The following values of elastic constant C44, band gap and Debye temperature were obtained from LDA calculations in CP2K 2026.2 for 8 crystals of space group P3m1 that contain selenium.

```
crystal,C44 (GPa),band gap (eV),elastic Debye temperature (K)
Hg4TeSe3,11.9,0.00,141.6
Cd2Hg2SeS3,13.9,0.00,180.7
Cd4TeSeS2,13.2,0.00,188.2
GeSnSeS,18.4,0.00,203.3
ZnCdSe2,18.3,0.57,224.3
Zn2TeSe,22.6,0.43,251.5
Zn3HgSe2S2,23.0,0.65,256.2
Zn4TeSe3,23.8,0.45,265.4
```

The elastic constant C44 is highest for Zn4TeSe3, at 23.8 GPa, and lowest for Hg4TeSe3, at 11.9 GPa. Crystals with a higher Debye temperature tend to have a higher elastic constant C44 as well. An exception is found in Cd4TeSeS2 and Cd2Hg2SeS3: although the Debye temperature of Cd4TeSeS2 is higher (188.2 K against 180.7 K), its elastic constant C44 is lower than that of Cd2Hg2SeS3 (13.2 GPa against 13.9 GPa). Averaged over the 4 crystals that contain zinc, the elastic constant C44 is 21.9 GPa. For the remaining crystals the mean is 14.3 GPa.